### Elastic constant C33 and mean nearest-neighbour distance in crystals of four elements, calculated values

The table holds 12 crystals of four elements. It lists their elastic constant C33 and mean nearest-neighbour distance. The unnamed code was used to compute these with PBEsol.

\begin{tabular}{lrr}
\hline
crystal & C33 (GPa) & mean nearest-neighbour distance (Å) \\
\hline
LaTaSi2O8 (I-4m2) & 452.2 & 1.7428 \\
Al2Ga3BN6 (P3m1) & 450.2 & 1.7819 \\
ZrCoBC (P4/nmm) & 442.0 & 1.8324 \\
InBPN (R3m) & 344.3 & 1.8095 \\
Ba4Zr3SnO12 (P4/mmm) & 315.7 & 2.2473 \\
Ti3NbAl2N2 (P3m1) & 313.5 & 2.2605 \\
AlNiRuMo (P4mm) & 291.0 & 2.5370 \\
MgZn2Cd3O6 (P31m) & 195.6 & 2.0160 \\
GaCu2BSe4 (I-4) & 117.1 & 2.1981 \\
In3SbAsP (P3m1) & 99.4 & 2.6215 \\
Mg2Zn3TeSe4 (R3m) & 98.6 & 2.4927 \\
KNaGa2Te4 (I422) & 65.8 & 2.8439 \\
\hline
\end{tabular}

Of all crystals here, KNaGa2Te4 has the largest mean nearest-neighbour distance. Its value is 2.8439 Å. The smallest mean nearest-neighbour distance is that of LaTaSi2O8, at 1.7428 Å. Crystals with a larger mean nearest-neighbour distance mostly have a lower elastic constant C33. This is a tendency, not a strict rule. Compare Ba4Zr3SnO12 with MgZn2Cd3O6. The mean nearest-neighbour distance is larger for Ba4Zr3SnO12, at 2.2473 Å against 2.0160 Å. The elastic constant C33 of Ba4Zr3SnO12, 315.7 GPa, is nevertheless higher than that of MgZn2Cd3O6, 195.6 GPa.